For 8 crystals of space group P4/mmm, we calculated the longitudinal speed of sound, transverse speed of sound, Poisson's ratio and shear modulus with PET-OMat-S, using UPET. The results are collected in the table that follows.

| crystal | longitudinal speed of sound (km/s) | transverse speed of sound (km/s) | Poisson's ratio | shear modulus (GPa) |
|---|---|---|---|---|
| Y2GaAg | 3.903 | 1.960 | 0.33 | 24.07 |
| Sn4Te2SeS | 3.670 | 1.916 | 0.31 | 21.47 |
| AgPd2Sn | 3.949 | 1.747 | 0.38 | 32.26 |
| TiMn2Co4Sb | 5.660 | 3.182 | 0.27 | 83.21 |
| TaIr | 4.529 | 2.279 | 0.33 | 99.73 |
| Li2InPTe | 3.728 | 1.900 | 0.32 | 15.69 |
| FeRuSi4 | 7.321 | 4.157 | 0.26 | 94.73 |
| SrZnO2 | 5.508 | 3.028 | 0.28 | 49.30 |

As a rule of thumb, the longitudinal speed of sound follows the transverse speed of sound here. A crystal whose transverse speed of sound is higher mostly has a longitudinal speed of sound that is higher. The tendency does not hold everywhere. Compared with AgPd2Sn, Sn4Te2SeS has a higher transverse speed of sound (1.916 km/s against 1.747 km/s) but a lower longitudinal speed of sound (3.670 km/s against 3.949 km/s). The longitudinal speed of sound ranges from 3.670 km/s for Sn4Te2SeS up to 7.321 km/s for FeRuSi4.